For 8 crystals of space group R-3m, the table gives the volume per atom, formation energy and density calculated with PBEsol in VASP. Mean atomic masses in the table follow from the formulas and are not results of the calculations.

| crystal | volume per atom (Å³) | formation energy (eV/atom) | density (g/cm³) | mean atomic mass (u) |
|---|---|---|---|---|
| GeSn4Te5 | 29.968 | -0.246 | 6.6 | 118.5 |
| AlGaAu6Cl12 | 22.842 | -0.205 | 6.2 | 85.2 |
| Zn3Ga2 | 16.454 | 0.112 | 6.8 | 67.1 |
| LiCu3O2 | 12.437 | -0.764 | 5.1 | 38.3 |
| YAl2CNO | 12.136 | -1.608 | 4.2 | 30.8 |
| Y2Sc2AlN5 | 11.839 | -1.750 | 5.1 | 36.5 |
| Zr2Nb2CN3 | 11.351 | -1.347 | 7.7 | 52.8 |
| TiTaO4 | 9.795 | -2.771 | 8.3 | 48.8 |

Volume per atom ranges from 9.795 Å³ for TiTaO4 to 29.968 Å³ for GeSn4Te5. The table shows a tendency for a larger volume per atom to go along with a higher formation energy. Against the tendency, GeSn4Te5 has a larger volume per atom than Zn3Ga2 (29.968 Å³ against 16.454 Å³) and still a formation energy that is lower, -0.246 eV/atom against 0.112 eV/atom. Of the crystals in the table, 3 contain oxygen. Their mean volume per atom is 11.456 Å³, while the remaining ones average 18.491 Å³.